### Calculated lattice parameter a and Fermi velocity across crystals of space group P6/mmm that contain gallium

The table below lists the lattice parameter a and Fermi velocity of 8 crystals of space group P6/mmm that contain gallium, all calculated with r2SCAN in VASP.

| crystal | a (Å) | mean Fermi velocity (×10⁵ m/s) |
|---|---|---|
| BaGa2 | 4.4112 | 3.4 |
| VGa2 | 4.3454 | 2.8 |
| LaGa2 | 4.2932 | 5.2 |
| GaSb | 3.1025 | 11.9 |
| NbGa2 | 4.4598 | 4.6 |
| CaGa2 | 4.2438 | 6.0 |
| YGa2 | 4.1730 | 6.9 |
| ScGa2 | 4.2765 | 6.2 |

For Fermi velocity, the extremes are GaSb (11.9 ×10⁵ m/s), with the highest value, and VGa2 (2.8 ×10⁵ m/s), with the lowest value. In most cases, the crystals with a higher Fermi velocity show a smaller lattice parameter a. Counterexample: NbGa2, Fermi velocity 4.6 ×10⁵ m/s, lattice parameter a 4.4598 Å, against VGa2, Fermi velocity 2.8 ×10⁵ m/s, lattice parameter a 4.3454 Å. The Fermi velocity is higher for NbGa2, the lattice parameter a larger. With one element replaced by its heavier group neighbour at each step, the Fermi velocity follows no single trend: ScGa2 6.2 ×10⁵ m/s, YGa2 6.9 ×10⁵ m/s, LaGa2 5.2 ×10⁵ m/s.